Elastic constant C11, formation energy and elastic constant C33 of crystals of three elements

The elastic constant C11, formation energy and elastic constant C33 of 14 crystals of three elements are collected here. Each value is the result of a calculation with SevenNet-0 in SevenNet.

| crystal | C11 (GPa) | formation energy (eV/atom) | C33 (GPa) |
|---|---|---|---|
| Fe2Co3Pd3 (R-3m) | 269 | 0.0183 | 286.53 |
| AlCuAg (P3m1) | 123 | -0.0598 | 185.21 |
| TaW2Mo2 (I4/mmm) | 295 | -0.1332 | 283.17 |
| B2PN (P3m1) | 365 | -0.3053 | 460.43 |
| RbSrAu10 (P6/mmm) | 90 | -0.3201 | 148.29 |
| MnAlSi (P4/nmm) | 160 | -0.3759 | 294.08 |
| ErVC2 (R-3m) | 294 | -0.3975 | 356.57 |
| EuAlGa3 (I4mm) | 59 | -0.4328 | 80.35 |
| Zn2PdPt (P4/mmm) | 131 | -0.5552 | 142.01 |
| Al4GaP5 (I-4) | 117 | -0.6092 | 110.72 |
| ZrWN2 (P-3m1) | 497 | -0.8245 | 691.61 |
| Zn3HgO4 (P3m1) | 144 | -1.1151 | 205.36 |
| ZrHfN2 (P4/mmm) | 395 | -1.7464 | 476.21 |
| HfTiN2 (P4/mmm) | 444 | -1.7781 | 584.76 |

The elastic constant C11 ranges from 59 GPa for EuAlGa3 to 497 GPa for ZrWN2. Crystals with a higher elastic constant C33 tend to have a higher elastic constant C11 as well.

Not every crystal fits. MnAlSi has the higher elastic constant C33 (294.08 GPa, against 283.17 GPa for TaW2Mo2) but the lower elastic constant C11 (160 GPa, against 295 GPa). The 4 crystals that contain nitrogen have a mean elastic constant C11 of 425 GPa. For the others, the mean is 168 GPa.